Collected here are the maximum shift of a host atom and maximum gap near the Fermi level of 6 carbon interstitials in crystals that contain carbon. None of the values is taken from experiment, since each was obtained in a PBEsol calculation with VASP 6.6.1.

| crystal | crystal structure | defect | max. shift of a host atom (Å) | max. gap near the Fermi level (eV) |
|---|---|---|---|---|
| ZnCO3 | R-3c | C interstitial, cell of 41 atoms | 0.7 | 1.87 |
| MgCO3 | R-3c | C interstitial, cell of 31 atoms | 0.7 | 2.04 |
| C | P6_3/mmc | C interstitial, cell of 49 atoms | 0.7 | 0.85 |
| GeSiC2 | R3m | C interstitial, cell of 29 atoms | 0.7 | 0.89 |
| SiC | wurtzite | C interstitial, cell of 37 atoms | 0.6 | 0.52 |
| TiSiC2 | P3m1 | C interstitial, +2% biaxial strain in the (0001) plane, cell of 33 atoms | 0.5 | 0.58 |

At the upper end of the maximum gap near the Fermi level values stands the C interstitial in MgCO3 with 2.04 eV, and at the lower end stands the C interstitial in SiC with 0.52 eV. On the whole, the maximum gap near the Fermi level is larger where the maximum shift of a host atom is larger, even if not every pair of crystals follows this pattern. Not all crystals follow the trend, as the C interstitial in SiC and the C interstitial in TiSiC2 show. The maximum shift of a host atom is larger for the C interstitial in SiC (0.6 Å versus 0.5 Å), but the maximum gap near the Fermi level of the C interstitial in SiC, 0.52 eV, is smaller than that of the C interstitial in TiSiC2, 0.58 eV. Splitting the table into the 3 crystals that contain silicon and the rest, we obtain mean maximum gap near the Fermi level values of 0.66 eV and 1.59 eV, respectively.